Below we give the density of states near the Fermi level, substitution energy and distance to the site's neighbours for 8 iodine-doped crystals, as calculated with r2SCAN in VASP.

```
crystal   crystal structure                     defect  DOS within 0.4 eV of the Fermi level (states/eV per atom)  substitution energy (eV)  mean distance to neighbours (Å)
Hf2S               P6_3/mmc  I-doped, cell of 24 atoms                                                      0.487                      4.12                           2.8106
PdSe2                  Pa-3  I-doped, cell of 24 atoms                                                      0.556                      0.83                           2.8213
Nb4VSe8            P6_3/mmc  I-doped, cell of 26 atoms                                                      0.301                      0.66                           2.7811
PdTeSe                 P3m1  I-doped, cell of 27 atoms                                                      0.421                      0.38                           2.7717
LaTe              rock salt  I-doped, cell of 32 atoms                                                      0.688                      1.20                           3.3129
KCu4S3               P4/mmm  I-doped, cell of 32 atoms                                                      0.415                      0.15                           2.9268
RhTe2                  Pa-3  I-doped, cell of 24 atoms                                                      0.595                      0.67                           2.8809
GaIn2Te3              P-3m1  I-doped, cell of 24 atoms                                                      0.404                     -0.01                           3.2747
```

A higher density of states near the Fermi level mostly goes with a higher substitution energy in this set. I-doped KCu4S3 and I-doped Nb4VSe8 illustrate a departure: the density of states near the Fermi level is 0.415 states/eV per atom for I-doped KCu4S3 and 0.301 states/eV per atom for I-doped Nb4VSe8, but the substitution energy of I-doped KCu4S3 (0.15 eV) is lower than that of I-doped Nb4VSe8 (0.66 eV). We find a further counterexample in I-doped RhTe2 and I-doped Hf2S. With 0.595 states/eV per atom, I-doped RhTe2 has the higher density of states near the Fermi level, while I-doped Hf2S reaches 0.487 states/eV per atom. The substitution energy of I-doped RhTe2, however, is lower, at 0.67 eV compared with 4.12 eV for I-doped Hf2S. With 4.12 eV, I-doped Hf2S reaches the highest substitution energy of the set. I-doped GaIn2Te3 marks the other end with -0.01 eV. Defect energies refer to neutral defects, with atoms exchanged with the pure elements.